For 9 crystals that contain germanium, the formation energy, maximum atomic spin moment and volume per atom listed here come from calculations with PBE+U, carried out in VASP.

| crystal | structure | formation energy (eV/atom) | max. spin moment of an atom (μB) | volume per atom (Å³) |
|---|---|---|---|---|
| NaCoGe2O6 | C222 | -1.840 | 3.03 | 16.47 |
| GdFe2CoGe2 | P6/mmm | -0.249 | 7.04 | 15.19 |
| FeAg2GeO4 | Pc | -1.282 | 3.72 | 14.66 |
| GdPtGe2 | Immm | -0.853 | 6.92 | 20.00 |
| K2VGe3O9 | P6_3/m | -2.226 | 1.00 | 14.77 |
| Fe4GeO8 | P-1 | -1.755 | 4.29 | 11.77 |
| CsCoGeO4 | Pna2_1 | -1.841 | 3.03 | 18.71 |
| GdFe5Ge7 | Imm2 | -0.144 | 6.94 | 14.75 |
| KNiGeO4 | Cc | -1.662 | 2.12 | 16.40 |

In most cases, the crystals with the larger maximum atomic spin moment are also the ones with the higher formation energy. The comparison between NaCoGe2O6 and KNiGeO4 breaks the pattern. The maximum atomic spin moment is 3.03 μB for NaCoGe2O6 and 2.12 μB for KNiGeO4, but the formation energy of NaCoGe2O6, -1.840 eV/atom, is lower than the -1.662 eV/atom found for KNiGeO4. Among the 6 entries that contain oxygen, the mean formation energy is -1.768 eV/atom, while for the others it is -0.415 eV/atom. The highest formation energy in the table belongs to GdFe5Ge7, at -0.144 eV/atom, while K2VGe3O9 sits at the other end with -2.226 eV/atom.

The calculations leave aside whether these crystals can all be synthesised, and indeed some of them are known only on paper.